**Values of band gaps calculated for crystals that contain yttrium**

The band gaps reported here for 14 crystals that contain yttrium are calculated values. They were obtained with the unnamed plane-wave code, using HSE03. Structural relaxation was carried out with PBEsol before the calculations reported here. Unlike the other columns, the mean atomic mass is not obtained from the calculations but from the formula of each crystal.

| crystal | structure | band gap (eV) | mean atomic mass (u) |
|---|---|---|---|
| YScF6 | C2 | 8.02 | 31.0 |
| Y2Hf2O7 | C2/m | 5.70 | 58.8 |
| Cs2NaYBr6 | Fm-3m | 5.25 | 85.7 |
| La2LuYO6 | Pm | 5.23 | 63.8 |
| Cs2YAgBr6 | Fm-3m | 4.48 | 94.2 |
| YNbO4 | P2_1 | 3.84 | 41.0 |
| Cs2YCuBr6 | Fm-3m | 3.76 | 89.8 |
| La2YAlO6 | P4/mmm | 2.99 | 49.0 |
| YAl2InN4 | I-4m2 | 2.10 | 39.2 |
| Y2ScInN4 | C2/m | 1.77 | 49.2 |
| Y3InN4 | I4/mmm | 1.63 | 54.7 |
| Y2ScInN4 | R3m | 1.62 | 49.2 |
| Y2ScAlN4 | R3m | 0.99 | 38.2 |
| YCrAsS | P4/nmm | 0.00 | 62.0 |

The mean atomic mass does not follow the band gap in any clear way for these crystals. The largest band gap in the table is found for YScF6, at 8.02 eV, and the smallest for YCrAsS, at 0.00 eV.